**Calculated volume per atom and density across crystals of space group P4_2/mnm**

Here we have 9 crystals of space group P4_2/mnm. Their volume per atom and density were computed with MACE-MPA-0, using MACE. The mean atomic mass in the table is not a calculated result: it follows directly from the chemical formula.

| crystal | mean atomic mass (u) | volume per atom (Å³) | density (g/cm³) |
|---|---|---|---|
| BeO | 12.51 | 7.2 | 2.9 |
| MgAs2O6 | 30.02 | 9.9 | 5.0 |
| Al2TeO6 | 30.84 | 9.9 | 5.2 |
| Nb2ZnSe6 | 80.56 | 23.8 | 5.6 |
| CaTa2O6 | 55.33 | 13.0 | 7.1 |
| CdBi2O6 | 69.60 | 14.7 | 7.9 |
| In3Ru | 111.38 | 22.8 | 8.1 |
| Ta2CuO6 | 57.94 | 11.7 | 8.2 |
| Ta | 180.95 | 18.7 | 16.1 |

There is a clear tendency in the table for a larger volume per atom to come with a higher mean atomic mass. The tendency does not hold for Nb2ZnSe6 compared with Ta. Although the volume per atom of Nb2ZnSe6 is larger, at 23.8 Å³ against 18.7 Å³, its mean atomic mass of 80.56 u is lower than the 180.95 u of Ta. The largest volume per atom in the table belongs to Nb2ZnSe6 (23.8 Å³), the smallest to BeO (7.2 Å³).